### Summary of lattice parameter a and density for crystals of space group R3 that contain oxygen

For 18 crystals of space group R3 that contain oxygen we calculated the lattice parameter a and density with PET-MAD-S 1.6 in UPET 0.3.1. The values are set out in the following table. Mean atomic mass is included for reference. It is set by the formula and is not a calculated quantity.

```
crystal      a (Å)  density (g/cm³)  mean atomic mass (u)
Mg2TiSiO6   4.9121              3.9                  22.1
NaV2HO6     4.7923              3.4                  22.2
Sc3AlO6     5.1970              4.0                  25.8
Sc3GaO6     5.2468              4.5                  30.1
V2AgHO6     4.7958              4.7                  30.7
Mg2TiSnO6   5.1642              4.8                  31.1
Li2TaVO6    5.0306              5.7                  34.2
Ti2FeRuO6   4.9335              5.9                  34.9
AlGa2InO6   5.0538              6.3                  37.7
Y3AlO6      5.5394              5.1                  39.0
LaYScAlO6   5.5254              5.6                  39.6
MgCdGeSnO6  5.2379              6.5                  42.4
Li2HfWO6    5.1444              7.4                  47.2
LiTaNbAgO6  5.3597              7.0                  48.5
LuGa2InO6   5.2438              7.7                  52.5
TaNbAg2O6   5.5049              8.0                  58.6
ScTiBi2O6   5.6719              7.8                  60.7
LiPb2BiO6   5.7705              8.6                  72.6
```

The lattice parameter a ranges from 4.7923 Å for NaV2HO6 to 5.7705 Å for LiPb2BiO6. There is a general tendency for the lattice parameter a to be larger where the mean atomic mass is higher. This does not hold for every pair. Ti2FeRuO6 has the higher mean atomic mass (34.9 u against 25.8 u for Sc3AlO6), yet its lattice parameter a is smaller: 4.9335 Å against 5.1970 Å. The 3 crystals that contain vanadium have a mean lattice parameter a of 4.8729 Å, against 5.3004 Å for the remainder.